# Surface energy and mean nearest-neighbour distance of films with (311) faces

Each row of the table is one of 9 films with (311) faces, and the columns give the surface energy and mean nearest-neighbour distance. All values come from calculations with MEAM, run in LAMMPS.

<table>
<tr><th>crystal</th><th>crystal structure</th><th>film</th><th>surface energy (J/m²)</th><th>mean nearest-neighbour distance (Å)</th></tr>
<tr><td>Ir(311)</td><td>fcc</td><td>6.9 Å</td><td>3.10</td><td>2.7063</td></tr>
<tr><td>Rh(311)</td><td>fcc</td><td>6.8 Å</td><td>2.95</td><td>2.6845</td></tr>
<tr><td>Pt(311)</td><td>fcc</td><td>4.7 Å</td><td>2.06</td><td>2.5913</td></tr>
<tr><td>Fe3Pt(311)</td><td>Cu3Au type</td><td>4.4 Å</td><td>2.69</td><td>2.5179</td></tr>
<tr><td>Cu3Pt(311)</td><td>Cu3Au type</td><td>6.6 Å</td><td>1.67</td><td>2.5126</td></tr>
<tr><td>Cu3Pd(311)</td><td>Cu3Au type</td><td>4.4 Å</td><td>1.51</td><td>2.4473</td></tr>
<tr><td>CoCu2(311)</td><td>fluorite</td><td>8.2 Å</td><td>−0.17</td><td>2.4256</td></tr>
<tr><td>MnNi3(311)</td><td>Cu3Au type</td><td>4.2 Å</td><td>2.00</td><td>2.4195</td></tr>
<tr><td>NiCu2(311)</td><td>fluorite</td><td>11.4 Å</td><td>1.21</td><td>2.3593</td></tr>
</table>

Of all crystals in the table, Ir(311) has the highest surface energy (3.10 J/m²) and CoCu2(311) the lowest (−0.17 J/m²). As a general tendency, the surface energy is higher where the mean nearest-neighbour distance is larger. Cu3Pd(311) and MnNi3(311) go against this tendency. The mean nearest-neighbour distance of Cu3Pd(311) (2.4473 Å) is larger than that of MnNi3(311) (2.4195 Å), yet its surface energy (1.51 J/m²) is lower than the surface energy of MnNi3(311) (2.00 J/m²).